Using FLEUR with WC, we calculated the density of states near the Fermi level and net spin moment per atom of 8 films with (110) faces. The table summarizes the values. All calculations used structures that had been relaxed beforehand with PBE.

\begin{tabular}{lrrrr}
\hline
crystal & crystal structure & film & DOS within 0.2 eV of the Fermi level (states/eV per atom) & net moment per atom (μB) \\
\hline
NiPdPt2(110) & Pmmm & 8.9 Å & 1.732 & 0.4 \\
Nb3Fe2(110) & – & 12 Å, Fe at the surface & 1.452 & 0.9 \\
Co2PdPt(110) & Pmmm & 8.7 Å & 1.280 & 1.2 \\
Fe(110) & – & 10 Å, Fe at the surface & 1.167 & 2.3 \\
FeNi(110) & P4/mmm & 8.9 Å & 0.906 & 1.7 \\
CoSi(110) & CsCl type & 17.7 Å & 0.712 & 0.2 \\
FeCo(110) & – & 8 Å, Fe at the surface & 0.701 & 2.3 \\
TiCrN2(110) & P4/mmm & 8.4 Å & 0.411 & 0.7 \\
\hline
\end{tabular}

In this table, the net spin moment per atom and the density of states near the Fermi level show no clear relation to each other. Taking the 4 crystals that contain iron as one group, their mean net spin moment per atom is 1.8 μB. The remaining crystals have a mean of 0.6 μB.